Point defects in crystals that contain chlorine: calculated gap between filled and empty levels and maximum atomic spin moment

The following table reports calculated values of the gap between filled and empty levels and maximum atomic spin moment for 9 point defects in crystals that contain chlorine, obtained at the HSE06@PBE level in GPAW. Before these calculations, all structures were relaxed using PBE+D3(BJ).

\begin{tabular}{lrrrr}
\hline
crystal & crystal structure & defect & gap between filled and empty levels (eV) & max. spin moment of an atom (μB) \\
\hline
ZnCl2 & P4\_2/nmc & Sb-doped, cell of 24 atoms & 1.632 & 0.33 \\
HfNCl & R-3m & C-doped, +1.6\% biaxial strain in the (0001) plane, cell of 24 atoms & 1.213 & 0.17 \\
NbCl4 & C2/m & Te-doped, cell of 30 atoms & 1.039 & 0.34 \\
MgZnCl4 & C2/m & 25\% Ga & 1.039 & 0.34 \\
NbS2Cl2 & C2/m & S-on-Cl antisite, cell of 30 atoms & 0.814 & 0.32 \\
CdCl2 & R-3m & 25\% Sb & 1.419 & 0.35 \\
ZrHfCl8 & P2 & S-doped, cell of 30 atoms & 2.015 & 0.41 \\
BiSCl & Pnma & Ge-doped, cell of 24 atoms & 1.002 & 0.16 \\
Mg2BrCl3 & P3m1 & Cl vacancy (site 3 of 3), cell of 23 atoms & 1.001 & 0.03 \\
\hline
\end{tabular}

The largest gap between filled and empty levels in the set belongs to S-doped ZrHfCl8 (2.015 eV), and the smallest to the S-on-Cl antisite in NbS2Cl2 (0.814 eV). Taken together, the entries show the maximum atomic spin moment growing with the gap between filled and empty levels in most cases, so that a larger gap between filled and empty levels mostly goes with a larger maximum atomic spin moment. A counterexample is provided by Ge-doped BiSCl, whose gap between filled and empty levels is larger than that of the S-on-Cl antisite in NbS2Cl2 (1.002 eV against 0.814 eV) while its maximum atomic spin moment is smaller (0.16 μB against 0.32 μB).